# Overview of mean nearest-neighbour distance, electron affinity, surface energy and ionisation energy in films with (100) faces that contain oxygen

The table below lists the mean nearest-neighbour distance, electron affinity, surface energy and ionisation energy of 15 films with (100) faces that contain oxygen, all calculated with PBEsol in VASP.

```
crystal,crystal structure,film,mean nearest-neighbour distance (Å),electron affinity (eV),surface energy (J/m²),ionisation energy (eV)
LiCuO2(100),C2/m,12.5 Å,1.89,5.828,0.25,6.04
SnPbOF2(100),Pmmn,11.9 Å,2.24,3.433,0.29,5.88
SnSiO4(100),I-4,8.0 Å,1.68,5.412,0.39,8.43
RbO(100),Immm,10.4 Å,2.13,1.032,0.43,2.03
CuBiSeO(100),P4/nmm,3.9 Å,2.22,3.445,0.48,3.87
GaInO3(100),C2/m,12.7 Å,1.91,4.939,0.50,6.74
ZrTiO4(100),Pmma,7.8 Å,1.92,4.301,0.76,6.72
TiSiO4(100),Cmmm,12.5 Å,1.78,6.381,0.80,7.59
ZrHfO4(100),Cmmm,6.8 Å,1.98,3.459,0.87,7.43
TiO2(100),P4_2/mnm,6.9 Å,1.87,5.660,0.93,7.80
ScInO3(100),C2/m,11.5 Å,2.05,4.156,0.99,6.19
CaTiO3(100),Pnma,5.4 Å,1.93,3.205,1.02,6.25
In2O3(100),Pbcn,4.0 Å,2.10,5.141,1.22,6.08
SrLaGaO4(100),I4mm,5.8 Å,2.08,2.075,1.23,4.30
ZrO2(100),P4_2/nmc,9.0 Å,2.06,2.132,1.51,5.16
```

At the upper end of the electron affinity range is TiSiO4(100), with 6.381 eV. At the lower end is RbO(100), with 1.032 eV. Crystals with a larger mean nearest-neighbour distance tend to have a smaller electron affinity, though not in every case. An example that goes the other way: the mean nearest-neighbour distance of In2O3(100) (2.10 Å) is larger than that of CaTiO3(100) (1.93 Å), and still In2O3(100) has a larger electron affinity, 5.141 eV compared with 3.205 eV. In2O3(100) and SrLaGaO4(100) have nearly the same mean nearest-neighbour distance (2.10 Å and 2.08 Å), but their electron affinities clearly differ: 5.141 eV against 2.075 eV.